Calculated formation energy, mean nearest-neighbour distance and density for crystals of space group Cm

We calculated the formation energy, mean nearest-neighbour distance and density of 9 crystals of space group Cm with MACE-MPA-0, using MACE 0.3.16. The results are collected in the table.

```
crystal     formation energy (eV/atom)  mean nearest-neighbour distance (Å)  density (g/cm³)
Si3Ge4Sn                        0.0611                                 2.44            4.372
Si3Ge13                         0.0061                                 2.44            4.666
TiMoH                          −0.1885                                 1.85            6.891
NiPd2Sn4                       −0.3843                                 2.72            8.717
Al6SbAs3P2                     −0.4634                                 2.43            3.393
Al2BN3                         −1.1565                                 1.71            3.304
MgZrS3                         −1.3876                                 2.50            3.130
Hf2Si2SO7                      −2.9473                                 1.75            6.126
Y3ScO6                         −3.6195                                 2.19            5.059
```

Across the table, the density gave no clear indication of the formation energy. Of the crystals in the table, NiPd2Sn4 had the highest density (8.717 g/cm³) and MgZrS3 the lowest density (3.130 g/cm³).